### Volume per atom and density for a set of crystals that contain platinum

Please find below the volume per atom and density of 7 crystals that contain platinum, which I calculated with r2SCAN in GPAW 26.7.0.

| crystal | volume per atom (Å³) | density (g/cm³) |
|---|---|---|
| Ni3PtSi3Ge (Pm) | 13.1 | 8.4 |
| Na2PtH4 (I4/mmm) | 12.8 | 4.5 |
| MnFePt6 (P4/mmm) | 14.9 | 17.8 |
| PtGe (Pnma) | 16.4 | 13.5 |
| NiCuPt (half-Heusler) | 14.7 | 11.9 |
| BaPt5 (P6/mmm) | 19.6 | 15.7 |
| HfTaZnPt (P4mm) | 17.1 | 15.0 |

Crystals with a higher density tend, on the whole, to have a larger volume per atom as well. An exception can be seen in MnFePt6, whose density (17.8 g/cm³) is higher than that of HfTaZnPt (15.0 g/cm³), while its volume per atom (14.9 Å³) is smaller than that of HfTaZnPt (17.1 Å³). The relation used throughout is that density equals the mean atomic mass divided by the volume per atom. The factor 1.6605 converts from u per Å³ to g/cm³.